Volume per atom and density of crystals that contain tellurium

For 13 crystals that contain tellurium, the volume per atom and density were calculated with WC, using SIESTA, and the results are collected in the following table. It should be kept in mind that the mean atomic mass is determined by the formula, not by the calculations.

| crystal | mean atomic mass (u) | volume per atom (Å³) | density (g/cm³) |
|---|---|---|---|
| Zn3TeSe2 (P-3m1) | 80 | 19.6 | 6.8 |
| Li2Te (antifluorite) | 47 | 23.0 | 3.4 |
| PdTe2 (CdI2 type) | 121 | 24.5 | 8.2 |
| BaNiTeS (Pmm2) | 89 | 24.6 | 6.0 |
| CdTe (rock salt) | 120 | 26.7 | 7.5 |
| MgGa2Te2Se2 (C2) | 82 | 28.6 | 4.8 |
| SnPbTeS (R3m) | 121 | 28.8 | 7.0 |
| ZnHgTeSe (P3m1) | 118 | 29.0 | 6.8 |
| Zn3Hg3Te5Se (P3m1) | 126 | 29.9 | 7.0 |
| CdSn2Te3 (P-3m1) | 122 | 30.1 | 6.7 |
| HgZnTe2 (R3m) | 130 | 30.8 | 7.0 |
| CdPb2Te3 (P-3m1) | 152 | 31.5 | 8.0 |
| CdTe (zinc blende) | 120 | 34.4 | 5.8 |

A higher mean atomic mass is, for the most part, accompanied by a larger volume per atom. Zn3Hg3Te5Se departs from this trend. Its mean atomic mass is higher than that of CdTe (zinc blende) (126 u against 120 u), yet its volume per atom is smaller (29.9 Å³ against 34.4 Å³). The mean volume per atom is 30.7 Å³ among the 4 crystals that contain cadmium and 26.5 Å³ among those that do not.